# Crystals of space group P4/nmm that contain nitrogen: calculated mean nearest-neighbour distance, formation energy and minimum direct gap

The table below collects the calculated mean nearest-neighbour distance, formation energy and minimum direct gap of 9 crystals of space group P4/nmm that contain nitrogen, obtained with PBEsol in Quantum ESPRESSO.

```
crystal  mean nearest-neighbour distance (Å)  formation energy (eV/atom)  minimum direct gap (eV)
ScAlN2                                2.0150                       -1.65                     0.15
SrZnNF                                2.2679                       -1.61                     1.37
CaHfN2                                2.1076                       -1.53                     1.79
BaHfN2                                2.2213                       -1.48                     1.20
YN                                    2.2779                       -1.39                     1.38
YAlN2                                 1.9965                       -1.39                     0.27
ScGaN2                                2.0644                       -1.12                     0.33
ScInN2                                2.2268                       -0.96                     0.54
HfPbN2                                2.1182                       -0.83                     0.62
```

Of the crystals listed, YN has the largest mean nearest-neighbour distance, 2.2779 Å, and YAlN2 the smallest, 1.9965 Å. Crystals with a larger minimum direct gap mostly have a larger mean nearest-neighbour distance as well. An exception appears with CaHfN2 and ScInN2. Although CaHfN2 has the larger minimum direct gap (1.79 eV against 0.54 eV), its mean nearest-neighbour distance of 2.1076 Å is smaller than the 2.2268 Å of ScInN2. In the series ScAlN2 2.0150 Å, ScGaN2 2.0644 Å, ScInN2 2.2268 Å, the mean nearest-neighbour distance increases steadily from one member to the next.